The following table summarizes the mean nearest-neighbour distance and density of 6 crystals of space group P2/c, as calculated with LAMMPS 22 Jul 2025 at the EAM level. The mean atomic mass was obtained from the formula and not from the calculations.

| crystal | mean nearest-neighbour distance (Å) | mean atomic mass (u) | density (g/cm³) |
|---|---|---|---|
| Al3Ag | 2.856 | 47 | 4.702 |
| FeCo | 2.449 | 57 | 8.387 |
| Fe3Co3Ni2 | 2.495 | 58 | 8.540 |
| CoNiCu2 | 2.509 | 61 | 8.822 |
| CuAuPd | 2.693 | 122 | 13.798 |
| Ag2Au2Pt | 2.794 | 161 | 16.386 |

No consistent trend linking the density to the mean nearest-neighbour distance can be identified from the values listed. The largest mean nearest-neighbour distance in the table is found for Al3Ag (2.856 Å), and the smallest for FeCo (2.449 Å).